Calculated volume per atom, minimum direct gap and density for crystals of three elements

This table holds calculated volume per atom, minimum direct gap and density for 8 crystals of three elements. The calculations used PBE and were run in CP2K 2026.2.

```
crystal            volume per atom (Å³)  minimum direct gap (eV)  density (g/cm³)
TiSiO4 (P2)                      16.174                     3.84              2.4
PtSi3P2 (P1)                     17.385                     1.16              5.4
SnCN2 (R-3m)                     17.023                     1.73              3.9
ZrSiO4 (Cmc2_1)                  23.849                     4.97              2.1
Cd3Cu2P10 (R3m)                  19.937                     1.06              4.3
Y3InN4 (P4/mmm)                  14.470                     0.51              6.3
Zr2Pb3O7 (I4/mmm)                15.489                     2.03              8.2
ZnPb2F6 (I4/mmm)                 14.678                     4.03              7.5
```

At the top of the density range is Zr2Pb3O7 with 8.2 g/cm³, and at the bottom is ZrSiO4 with 2.1 g/cm³. The volume per atom and the density tend to move in opposite directions in this set. Against this trend, PtSi3P2 has a density of 5.4 g/cm³, which is higher than the 2.4 g/cm³ of TiSiO4, although its volume per atom of 17.385 Å³ is larger than the 16.174 Å³ of TiSiO4. Heavier atoms make PtSi3P2 the denser crystal. With 56.88 u on average against 23.32 u for TiSiO4, the mass outweighs the larger volume per atom of PtSi3P2, since density is mean atomic mass divided by volume per atom. The mean density is 3.3 g/cm³ for the 3 crystals that contain silicon and 6.0 g/cm³ for all other crystals in the table.